**Calculated density of states near the Fermi level and degree of spin polarisation near the Fermi level of crystals that contain silicon**

For 6 crystals that contain silicon, we report the density of states near the Fermi level and degree of spin polarisation near the Fermi level as obtained from calculations with revPBE, run in FLEUR MaX-R8.1. The calculations start from crystal structures that had previously been relaxed with PBEsol. No calculation is needed for the mean atomic mass, which is obtained from the composition given by the formula.

\begin{tabular}{lrrr}
\hline
crystal & DOS within 0.2 eV of the Fermi level (states/eV per atom) & mean atomic mass (u) & degree of spin polarisation (\%) \\
\hline
TaMnSi2Pb2 (C2/m) & 0.579 & 117.7 & 26.15 \\
NbMnSi2Pb2 (C2/m) & 0.598 & 103.1 & 23.11 \\
CoMoSi (half-Heusler) & 1.244 & 61.0 & 46.83 \\
NiMoSi (half-Heusler) & 0.992 & 60.9 & 21.51 \\
CrMoSi2 (P2\_1) & 0.808 & 51.0 & 12.93 \\
VNiSi (half-Heusler) & 1.301 & 45.9 & 80.94 \\
\hline
\end{tabular}

The density of states near the Fermi level is highest for VNiSi, with 1.301 states/eV per atom, and lowest for TaMnSi2Pb2, with 0.579 states/eV per atom. Looking at the mean atomic mass and the density of states near the Fermi level side by side, one tends to fall as the other rises: a higher mean atomic mass mostly comes with a lower density of states near the Fermi level. Set against CrMoSi2, CoMoSi breaks the pattern: with 61.0 u its mean atomic mass is higher than the 51.0 u of CrMoSi2, but with 1.244 states/eV per atom its density of states near the Fermi level is higher than the 0.808 states/eV per atom of CrMoSi2.